**Computed values of density and mean nearest-neighbour distance for crystals that contain lead**

For this report, the density and mean nearest-neighbour distance of 11 crystals that contain lead were calculated with rev-vdW-DF2 using Quantum ESPRESSO, and the results are collected in the following table. The column for mean atomic mass follows from the formula alone and is therefore not a calculated result.

| crystal | structure | mean atomic mass (u) | density (g/cm³) | mean nearest-neighbour distance (Å) |
|---|---|---|---|---|
| SiPb6C3 | R3m | 131 | 9.642 | 2.35 |
| HfPbCO | P3m1 | 103 | 9.253 | 2.16 |
| SnPbO2 | P4mm | 89 | 7.799 | 2.26 |
| ZnPb2F6 | Immm | 66 | 7.199 | 2.22 |
| Sn2Pb2Se3S | Pm | 115 | 6.848 | 2.84 |
| Ge2SnPbTe5 | P3m1 | 123 | 6.718 | 2.97 |
| HgPbS2 | R3m | 118 | 6.399 | 2.65 |
| CdPbSeS | P-6m2 | 108 | 5.379 | 2.68 |
| SnPbBr4 | R-3m | 108 | 5.106 | 3.04 |
| SnPb3Br8 | P-6m2 | 115 | 5.006 | 3.05 |
| SnPbCl4 | P2/m | 78 | 4.247 | 2.89 |

At 9.642 g/cm³, the density of SiPb6C3 is the highest in the table, whereas SnPbCl4 has the lowest density, with 4.247 g/cm³. The mean nearest-neighbour distance and the density appear to be inversely linked, since a larger mean nearest-neighbour distance generally comes with a lower density in this set. An example that breaks the trend is SiPb6C3, whose mean nearest-neighbour distance of 2.35 Å is larger than the 2.22 Å of ZnPb2F6, but whose density of 9.642 g/cm³ is higher than the 7.199 g/cm³ of ZnPb2F6. The 6 crystals that contain tin have a mean density of 5.954 g/cm³, compared with 7.574 g/cm³ for the rest.